### Computed formation energy and mean nearest-neighbour distance for a set of crystals of space group P4/mmm that contain boron

This entry collects formation energy and mean nearest-neighbour distance for 18 crystals of space group P4/mmm that contain boron. The values come from PBEsol calculations carried out in GPAW 26.7.0.

\begin{tabular}{lrr}
\hline
crystal & formation energy (eV/atom) & mean nearest-neighbour distance (Å) \\
\hline
LaGeB12 & -0.096 & 1.85 \\
HfTiB2 & -0.327 & 2.33 \\
LaSnB12 & -0.169 & 1.86 \\
ScBN2 & -0.058 & 2.08 \\
Na4BN2Cl & -0.689 & 2.06 \\
CaSiB12 & 0.046 & 1.85 \\
Sc6CdB2Sb & -0.481 & 2.49 \\
LaSiB12 & -0.030 & 1.85 \\
Cu4BN2Cl & 0.168 & 1.87 \\
BaSiB12 & 0.031 & 1.89 \\
TiVB2 & -0.381 & 2.18 \\
KSiB12 & 0.218 & 1.85 \\
Sc6AlB2Sb & -0.530 & 2.48 \\
Sc6SnB2Sb & -0.677 & 2.48 \\
LaPbB12 & -0.194 & 1.87 \\
Ca3BN3 & -1.141 & 1.90 \\
ZrHfSiB & -0.405 & 2.55 \\
Sc6InB2Sb & -0.593 & 2.48 \\
\hline
\end{tabular}

In terms of formation energy, KSiB12 comes top with 0.218 eV/atom and Ca3BN3 bottom with -1.141 eV/atom. There is a broad tendency for the mean nearest-neighbour distance to fall as the formation energy rises, with some exceptions. Compare ZrHfSiB and Ca3BN3: the formation energy is higher for ZrHfSiB (-0.405 eV/atom as opposed to -1.141 eV/atom), yet the mean nearest-neighbour distance of ZrHfSiB is larger, at 2.55 Å against 1.90 Å. Among the 5 crystals that contain silicon, the formation energy averages -0.028 eV/atom. Among the remaining crystals it averages -0.398 eV/atom. With nearly identical formation energy (-0.689 eV/atom for Na4BN2Cl, -0.677 eV/atom for Sc6SnB2Sb), the two crystals still show a clear difference in mean nearest-neighbour distance: 2.06 Å and 2.48 Å respectively. Moving one element down its group gives the series LaSiB12 -0.030 eV/atom, LaGeB12 -0.096 eV/atom, LaSnB12 -0.169 eV/atom, LaPbB12 -0.194 eV/atom. The formation energy goes down at each step.